The entropy at 298 K, Grüneisen parameter and formation energy of crystals of two elements

For 6 crystals of two elements we list here the entropy at 298 K, Grüneisen parameter and formation energy, which were obtained from calculations with r2SCAN, carried out in VASP 6.6.1.

```
crystal    structure  entropy at 298 K (J/(K·mol of atoms))  Grüneisen parameter at 300 K  formation energy (eV/atom)
WSi2          P6_222                                   22.1                         1.856                     -0.2310
GaSb            R-3m                                   38.1                         0.875                     -0.1489
BN       zinc blende                                    3.2                         0.866                     -1.3582
GaN        rock salt                                   19.2                         2.459                     -0.2129
GaN         P4_2/mnm                                   16.4                         0.764                     -0.6234
Mn3Fe     Cu3Au type                                   28.4                         2.178                      0.5714
```

A tendency can be seen between the two properties, in that a higher formation energy usually comes with a higher entropy at 298 K. Compare GaN (rock salt) and WSi2. Although the formation energy of GaN (rock salt) is higher (-0.2129 eV/atom against -0.2310 eV/atom), its entropy at 298 K (19.2 J/(K·mol of atoms)) is lower than the 22.1 J/(K·mol of atoms) of WSi2. The 3 crystals that contain nitrogen have a mean formation energy of -0.7315 eV/atom, whereas the others average 0.0638 eV/atom.